Computed maximum zone-centre phonon frequency without LO shift and band gap across crystals that contain chlorine

Calculations with PBE, carried out in the unnamed plane-wave code, give the maximum zone-centre phonon frequency without LO shift and band gap of the 13 crystals that contain chlorine listed below. Band gaps calculated with PBE are usually smaller than measured ones.

| crystal | structure | max. phonon at Γ, no LO shift (cm⁻¹) | band gap (eV) |
|---|---|---|---|
| Zn2BrCl3 | P-6m2 | 279.72 | 0.8 |
| Sr2CuI2Cl4 | I4/mmm | 252.95 | 0.0 |
| Rb2TiCl6 | Fm-3m | 314.89 | 2.2 |
| CsAgAuCl3 | Ama2 | 311.53 | 2.0 |
| Cs4TiGeCl12 | R-3m | 340.49 | 2.3 |
| Cs2Sr2I3Cl3 | P-4m2 | 243.46 | 3.9 |
| Na3ScCl6 | P2_1/c | 303.93 | 4.0 |
| Ca2CuI2Cl4 | I4/mmm | 256.73 | 0.0 |
| SiPb2N2Cl2 | C2/m | 1043.61 | 2.5 |
| Sr2CaCl6 | I4/mmm | 269.42 | 4.1 |
| CsCaCl3 | cubic perovskite | 235.82 | 5.3 |
| CsTlClF2 | Imm2 | 354.95 | 2.4 |
| Cs3La3Si2Cl4 | Cc | 295.89 | 0.8 |

Among these crystals, the highest maximum zone-centre phonon frequency without LO shift belongs to SiPb2N2Cl2 (1043.61 cm⁻¹) and the lowest maximum zone-centre phonon frequency without LO shift to CsCaCl3 (235.82 cm⁻¹). Judging from these values, maximum zone-centre phonon frequency without LO shift and band gap are not related in any evident manner.